# Crystals of two elements: Fermi velocity and bulk modulus

Here we look at 10 crystals of two elements. For each of them the table gives the Fermi velocity and bulk modulus, calculated with LDA in CP2K 2026.2.

| crystal | mean Fermi velocity (×10⁵ m/s) | bulk modulus (GPa) |
|---|---|---|
| ZrAs (rock salt) | 7.586 | 136 |
| GaAs (NiAs type) | 8.555 | 84 |
| GeSe2 (CdI2 type) | 3.419 | 37 |
| InP (WC type) | 8.862 | 78 |
| MnTe (rock salt) | 5.552 | 56 |
| YIn3 (Cu3Au type) | 7.289 | 71 |
| CoBi (NiAs type) | 3.992 | 127 |
| GaSe (rock salt) | 10.737 | 75 |
| Cd2Ge (antifluorite) | 9.805 | 62 |
| Al3Co (P4/mmm) | 5.860 | 114 |

For these crystals the bulk modulus does not follow the Fermi velocity in any clear way. The bulk modulus of ZrAs, 136 GPa, is the highest in the table, while that of GeSe2, 37 GPa, is the lowest.